**Computed formation energy and net spin moment per atom across a set of crystals that contain yttrium**

All values of formation energy and net spin moment per atom in this table come from PBE+U calculations performed with VASP 6.6.1 on 10 crystals that contain yttrium.

```
crystal      structure  formation energy (eV/atom)  net moment per atom (μB)
BaYCo4O7        Cmc2_1                       -2.12                      0.08
YVSe2O8           Aem2                       -2.17                      0.00
YVS2O8            Aem2                       -2.31                      0.00
Y2NiAuO6        P2_1/c                       -2.35                      0.10
Na2Y2Mn3O10     I4/mmm                       -2.42                      0.53
Ba2YMn3O8       P4/mmm                       -2.71                      0.86
Rb3YV2O8         P-3m1                       -2.73                      0.00
LaY3Mn4O12       P-42m                       -2.92                      0.80
Sr6Y2V4O15          C2                       -3.03                      0.00
Lu3YV4O16         C222                       -3.21                      0.00
```

The crystals Ba2YMn3O8 and Rb3YV2O8 have almost the same formation energy, -2.71 eV/atom and -2.73 eV/atom, but clearly different values of net spin moment per atom, 0.86 μB and 0.00 μB. Here the formation energy and the net spin moment per atom appear to be largely unrelated.